### Computed maximum shift of a host atom, defect formation energy and outward shift of the neighbours of selected carbon vacancies

7 carbon vacancies are listed below with their maximum shift of a host atom, defect formation energy and outward shift of the neighbours. All values were calculated with r2SCAN in VASP 6.6.1.

```
crystal  crystal structure                                              defect  max. shift of a host atom (Å)  defect formation energy (eV)  mean outward shift of neighbours (Å)
TiC              rock salt                         C vacancy, cell of 31 atoms                           0.08                          -1.0                                   0.1
TaW2C3               P-6m2           C vacancy (next to 6 W), cell of 23 atoms                           0.05                           2.1                                   0.0
Nb2CN                 Imma           C vacancy (site 2 of 2), cell of 31 atoms                           0.08                           0.2                                   0.0
W2MoC3               P-6m2  C vacancy (next to 3 Mo and 3 W), cell of 23 atoms                           0.03                           2.8                                   0.0
ZrSiC2                P3m1          C vacancy (next to 4 Zr), cell of 31 atoms                           0.09                           1.8                                  -0.1
Si3Ge2C               Imm2                         C vacancy, cell of 29 atoms                           0.48                           1.3                                  -0.1
SrC2                  C2/c                         C vacancy, cell of 23 atoms                           0.60                           2.9                                  -0.6
```

Where the maximum shift of a host atom is larger, the outward shift of the neighbours is usually smaller. Compare the C vacancy in TiC and the C vacancy in W2MoC3: maximum shift of a host atom 0.08 Å against 0.03 Å, outward shift of the neighbours 0.1 Å against 0.0 Å. Despite the larger maximum shift of a host atom, the C vacancy in TiC has the larger outward shift of the neighbours. Of all entries, the C vacancy in SrC2 shows the largest maximum shift of a host atom (0.60 Å) and the C vacancy in W2MoC3 the smallest maximum shift of a host atom (0.03 Å).

The defects considered are neutral, and atoms are exchanged with the pure elements.